### Results: Debye temperature and longitudinal speed of sound of crystals that contain aluminium

Listed below are 8 crystals that contain aluminium and their Debye temperature and longitudinal speed of sound, each computed in VASP with PBEsol.

```
crystal     structure  elastic Debye temperature (K)  longitudinal speed of sound (km/s)
Sc4Al3Ru        Im-3m                            474                                 6.6
AlNO4          P3_221                            546                                 6.5
Al5RhMo2       P4/mmm                            453                                 6.4
ZnAlCdAgS4        I-4                            281                                 4.9
Al3GaAu2        Pn-3m                            273                                 4.4
AlTlAsP          P3m1                            259                                 4.2
AlIn2Sb3         P3m1                            217                                 3.8
CaAl2Se4          I-4                            228                                 3.6
```

When the crystals are compared in pairs, the one with the higher longitudinal speed of sound usually also has the higher Debye temperature. A counterexample is Sc4Al3Ru, whose longitudinal speed of sound (6.6 km/s) is higher than that of AlNO4 (6.5 km/s) but whose Debye temperature (474 K) is lower than the value for AlNO4 (546 K). Of the crystals listed, Sc4Al3Ru has the highest longitudinal speed of sound, 6.6 km/s, and CaAl2Se4 has the lowest longitudinal speed of sound, 3.6 km/s.